This section reports calculated substitution energy, distance to the site's neighbours and change in volume per atom for 11 lanthanum-doped crystals. All values were obtained with MACE-MPA-0 as implemented in MACE.

```
crystal   crystal structure                                                                defect  substitution energy (eV)  mean distance to neighbours (Å)  change in volume (%)
ZrSiC2                 P3m1                                            La-doped, cell of 32 atoms                      2.02                             2.34                   2.7
BaZrO3               I4/mcm                                            La-doped, cell of 30 atoms                      2.62                             2.36                   4.2
HfO2               P4_2/nmc  La-doped, +0.75% biaxial strain in the (001) plane, cell of 24 atoms                      2.13                             2.37                   6.7
ScIn3O6                  R3                                            La-doped, cell of 30 atoms                     −4.20                             2.42                   2.6
SrHfC3N6                 R3                                            La-doped, cell of 44 atoms                     −0.66                             2.51                  −1.1
BaTiO3                 Amm2                                            La-doped, cell of 30 atoms                     −1.58                             2.80                  −2.2
CaNbPd6              P4/mmm                                            La-doped, cell of 32 atoms                     −0.77                             2.97                   1.0
YB6                   Pm-3m                                            La-doped, cell of 56 atoms                     −1.09                             3.04                   0.6
YGa3             Cu3Au type                                            La-doped, cell of 32 atoms                      0.26                             3.09                   1.7
Ba3Si4             P4_2/mnm                                            La-doped, cell of 28 atoms                     −0.40                             3.27                  −2.3
Th5Bi3             P6_3/mcm                                            La-doped, cell of 32 atoms                     −0.31                             3.35                   0.3
```

The largest distance to the site's neighbours in the table belongs to La-doped Th5Bi3 (3.35 Å), the smallest to La-doped ZrSiC2 (2.34 Å). Across the table, the distance to the site's neighbours tends to decrease as the change in volume per atom increases, though not in every case. Not every pair follows the trend, however. La-doped YGa3 has a larger change in volume per atom than La-doped SrHfC3N6, with 1.7 % compared with −1.1 %, but its distance to the site's neighbours of 3.09 Å is larger than the 2.51 Å of La-doped SrHfC3N6. The tendency likewise fails for La-doped HfO2 relative to La-doped ZrSiC2. With values of 6.7 % and 2.7 %, the change in volume per atom of La-doped HfO2 is larger, whereas its distance to the site's neighbours (2.37 Å) is larger than that of La-doped ZrSiC2 (2.34 Å). Dividing the table into the 4 crystals that contain oxygen and the remainder gives mean distances to the site's neighbours of 2.49 Å and 2.94 Å, respectively. Defect energies are stated for neutral defects, with atoms exchanged with the pure elements.